### Table of maximum shift of a host atom and outward shift of the neighbours for point defects in crystals that contain gallium

The table below lists maximum shift of a host atom and outward shift of the neighbours for 14 point defects in crystals that contain gallium. These are calculated values, obtained with MACE-MPA-0 using MACE 0.3.16.

```
crystal     crystal structure                                             defect  max. shift of a host atom (Å)  mean outward shift of neighbours (Å)
Al4GaSb5                 Imm2  Ga-on-Al antisite (site 1 of 2), cell of 30 atoms                          0.007                                  0.00
AlGa5As5P                  Pm  As-on-Ga antisite (site 5 of 5), cell of 24 atoms                          0.150                                  0.07
Al3Ga2Sb5                  Cm         Al vacancy (site 2 of 3), cell of 29 atoms                          0.265                                 -0.24
AlGa2As3               Cmc2_1                Ga-on-Al antisite, cell of 36 atoms                          0.013                                  0.01
Al4GaN5                   R3m         Al vacancy (site 2 of 4), cell of 39 atoms                          0.237                                  0.22
GaInSbN                   R3m                Ga-on-In antisite, cell of 28 atoms                          0.207                                 -0.21
LuGa3              Cu3Au type                       Ga vacancy, cell of 31 atoms                          0.059                                 -0.03
GaInCuO4                  R3m         O vacancy (next to 1 Ga), cell of 27 atoms                          0.430                                  0.43
AlGa5Sb6                 P3m1         Sb vacancy (site 4 of 6), cell of 35 atoms                          1.154                                 -0.22
Ga2InSb3                 P3m1                Ga-on-In antisite, cell of 24 atoms                          0.148                                 -0.12
Al2GaInN4                  Pm                       Ga vacancy, cell of 31 atoms                          0.298                                  0.15
LiGa2Pd               Heusler                       Pd vacancy, cell of 31 atoms                          0.134                                 -0.13
Ga2InBi2Sb               P3m1                Bi-on-In antisite, cell of 24 atoms                          0.250                                  0.14
Ga3InO6                    Cm          O vacancy (site 1 of 6), cell of 29 atoms                          0.253                                 -0.06
```

Comparing the maximum shift of a host atom with the outward shift of the neighbours across the table, no obvious trend shows up.